### Results for crystals that contain gallium: transverse speed of sound and Young's modulus

Calculated transverse speed of sound and Young's modulus are given for 9 crystals that contain gallium. The calculations used r2SCAN+SOC and were run in the unnamed plane-wave code.

| crystal | structure | transverse speed of sound (km/s) | Young's modulus (GPa) |
|---|---|---|---|
| GaInBiAs | R3m | 1.9 | 61 |
| Ga3In2Sb5 | C2 | 2.3 | 71 |
| GaInSbAs | R3m | 2.4 | 79 |
| Ga3In2As5 | C2 | 2.7 | 97 |
| Ga7Sb3As4 | R3 | 2.8 | 101 |
| Ga4SbAsP2 | R3m | 3.1 | 113 |
| Ga7Sb3P4 | R3 | 3.1 | 114 |
| GaIn3N4 | Pm | 3.1 | 172 |
| Ga4PN3 | P-43m | 4.0 | 224 |

At the upper end of the transverse speed of sound range is Ga4PN3 with 4.0 km/s. At the lower end is GaInBiAs with 1.9 km/s. The Young's modulus and the transverse speed of sound broadly rise together: a higher Young's modulus usually comes with a higher transverse speed of sound. A mean transverse speed of sound of 3.4 km/s is found for the 3 crystals that contain phosphorus, and one of 2.5 km/s for the rest.